The values in the table are computed ones: the band gap, density and lattice parameter a of 7 crystals of space group I4/m that contain oxygen, from LDA runs in VASP.

```
crystal,band gap (eV),density (g/cm³),a (Å)
Sr2ZrHfO6,3.9,6.8,5.672
Ca2TaBiO6,2.3,6.9,5.706
Sr2HfNbO6,0.0,7.0,5.629
Ba2TaBiO6,2.5,8.3,5.960
TiAlBi2O6,0.0,8.8,5.327
Sr2TaBiO6,2.5,7.7,5.796
ZrTiPb2O6,1.9,8.5,5.595
```

Sorted from the largest lattice parameter a to the smallest lattice parameter a, the list starts with Ba2TaBiO6 at 5.960 Å and ends with TiAlBi2O6 at 5.327 Å. The lattice parameter a and the band gap broadly move together here. Where the lattice parameter a is larger, the band gap is mostly larger too. The tendency does not hold for Ba2TaBiO6 and Sr2ZrHfO6. The lattice parameter a of Ba2TaBiO6 is larger, 5.960 Å compared with 5.672 Å, but its band gap, 2.5 eV, is smaller than that of Sr2ZrHfO6, 3.9 eV. A clear example of a group trend is Ca2TaBiO6 5.706 Å, Sr2TaBiO6 5.796 Å, Ba2TaBiO6 5.960 Å: one element moves down its group, and with each step the lattice parameter a goes up. Of the crystals in the table, 3 contain tantalum. Their mean lattice parameter a is 5.821 Å, while the others have a mean of 5.556 Å.